Table of maximum zone-centre phonon frequency without LO shift, minimum optical phonon frequency and volume per atom for crystals of space group I-42m

This table gives calculated maximum zone-centre phonon frequency without LO shift, minimum optical phonon frequency and volume per atom for 11 crystals of space group I-42m. The method is PET-OMat-S, and the calculations were done in UPET. Unlike the other columns, the mean atomic mass needs no calculation. The formula fixes it.

| crystal | max. phonon at Γ, no LO shift (cm⁻¹) | mean atomic mass (u) | min. optical phonon at Γ (cm⁻¹) | volume per atom (Å³) |
|---|---|---|---|---|
| RbV2SbO6 | 753.1 | 40.51 | -473.4 | 12.0 |
| LaScAl2O6 | 746.0 | 33.38 | -213.8 | 10.4 |
| LuYAl2O6 | 782.2 | 41.38 | -197.3 | 10.1 |
| ZnAu2SnS4 | 288.3 | 88.28 | -30.6 | 23.3 |
| CaCu2GeSe4 | 256.5 | 69.46 | 46.9 | 24.6 |
| TiCdCu2S4 | 397.8 | 51.95 | 61.4 | 20.5 |
| Ga3SbP4 | 349.0 | 56.85 | 74.0 | 23.4 |
| Zr2HfVO8 | 708.5 | 44.99 | 82.5 | 11.2 |
| Co4PtRuSi6 | 396.3 | 58.37 | 84.1 | 13.5 |
| Na3VO4 | 790.2 | 22.99 | 134.7 | 15.5 |
| Be3CoO4 | 746.9 | 18.75 | 250.8 | 8.2 |

As a rule here, the mean atomic mass is higher in crystals whose volume per atom is larger. Compare Na3VO4 with LuYAl2O6. With 15.5 Å³ against 10.1 Å³, Na3VO4 has the larger volume per atom. Its mean atomic mass, however, is lower, at 22.99 u against 41.38 u. At one end of the volume per atom column stands CaCu2GeSe4 with 24.6 Å³. At the other end stands Be3CoO4 with 8.2 Å³. A negative frequency in this table stands for an imaginary one. It means the structure is not stable in this form.